### Crystals of space group P4/mmm, with calculated formation energy and volume per atom

Listed here are 14 crystals of space group P4/mmm together with their formation energy and volume per atom. The values were computed with PET-OMat-S in UPET 0.3.1.

```
crystal,formation energy (eV/atom),volume per atom (Å³)
Co2RuSi3,-0.46,11.452
ZrNbN2,-1.36,11.569
Mn6PtRuN2,-0.28,11.601
Mn2Fe4CoPt,0.04,12.062
Co3Pd,0.05,12.081
TiNi,-0.36,13.559
CoPd3,0.08,14.505
Al5Mo3,-0.12,15.313
TiTa2Ru3,-0.45,15.504
Al3Mo,-0.02,15.975
NbRh,-0.39,16.011
LiCdAu6,-0.26,17.648
AuSn,-0.08,22.476
Ge2Sn2Te3Se,-0.19,28.853
```

Of all entries, Ge2Sn2Te3Se has the largest volume per atom (28.853 Å³) and Co2RuSi3 the smallest (11.452 Å³). Within this set, the formation energy gives no clear indication of the volume per atom.